The table lists maximum gap near the Fermi level and maximum atomic spin moment for 12 nitrogen vacancies. All values were obtained from PBE calculations in GPAW.

```
crystal   crystal structure                                               defect  max. gap near the Fermi level (eV)  max. spin moment of an atom (μB)
Si5GeN8                 I-4           N vacancy (next to 3 Si), cell of 27 atoms                                1.18                             0.182
Si3Ge3N8               P31c           N vacancy (next to 3 Si), cell of 27 atoms                                2.26                             0.105
AlB2N3                   Cm            N vacancy (next to 2 B), cell of 29 atoms                                0.72                             0.067
Hf3Si3N8                 R3           N vacancy (next to 2 Si), cell of 27 atoms                                0.66                             0.103
AlN               rock salt                          N vacancy, cell of 31 atoms                                3.15                             0.042
AlBN2                     –     N vacancy (next to 2 B), sheet, cell of 31 atoms                                1.37                             0.065
Ge2N2O               Cmc2_1                          N vacancy, cell of 29 atoms                                1.24                             0.110
Si2GeN4                  Cc            N vacancy (site 3 of 4), cell of 27 atoms                                1.22                             0.206
ScAlInN3               P3m1  N vacancy (next to 3 In and 3 Sc), cell of 23 atoms                                1.18                             0.117
CdSiN2                  R3m            N vacancy (4-fold site), cell of 27 atoms                                0.32                             0.127
AlB5N6                 P31m            N vacancy (site 1 of 3), cell of 35 atoms                                2.20                             0.118
MgSiN2               Pna2_1            N vacancy (site 2 of 2), cell of 31 atoms                                2.02                             0.141
```

No clear relation between maximum atomic spin moment and maximum gap near the Fermi level is apparent in this table. Despite similar maximum atomic spin moments, 0.105 μB for the N vacancy in Si3Ge3N8 and 0.103 μB for the N vacancy in Hf3Si3N8, their maximum gaps near the Fermi level differ clearly: 2.26 eV against 0.66 eV.